**Films with (001) faces that contain cobalt: density of states near the Fermi level and maximum atomic spin moment**

The following table gives the density of states near the Fermi level and maximum atomic spin moment of 8 films with (001) faces that contain cobalt, as calculated with PBEsol in Quantum ESPRESSO 7.5.

\begin{tabular}{lrrrr}
\hline
crystal & crystal structure & film & DOS within 0.2 eV of the Fermi level (states/eV per atom) & max. spin moment of an atom (μB) \\
\hline
MgFeCoO3(001) & – & 13 Å, Co at the surface & 0.71 & 3.43 \\
FeCo(001) & Imma & 7.9 Å & 0.77 & 2.85 \\
Fe2CoPd(001) & Cmcm & 4.0 Å & 0.93 & 3.01 \\
Co5Pt(001) & P2/m & 18.4 Å & 1.06 & 1.92 \\
Co2Ni2Cu(001) & – & 12 Å, Co at the surface & 1.12 & 1.92 \\
Co2PtRh(001) & – & 9 Å, Rh at the surface & 1.14 & 2.02 \\
Co3Ni(001) & – & 14 Å, Ni at the surface & 1.19 & 1.74 \\
Co3Rh(001) & – & 14 Å, Rh at the surface & 1.36 & 1.76 \\
\hline
\end{tabular}

The maximum atomic spin moment and the density of states near the Fermi level tended to move in opposite directions: where the maximum atomic spin moment was larger, the density of states near the Fermi level was usually lower. A comparison of Co2PtRh(001) and Co5Pt(001) gave a contrary result: Co2PtRh(001) had a larger maximum atomic spin moment (2.02 μB, against 1.92 μB for Co5Pt(001)), but its density of states near the Fermi level was higher (1.14 states/eV per atom, against 1.06 states/eV per atom). The largest maximum atomic spin moment in the table was found for MgFeCoO3(001) (3.43 μB), the smallest for Co3Ni(001) (1.74 μB).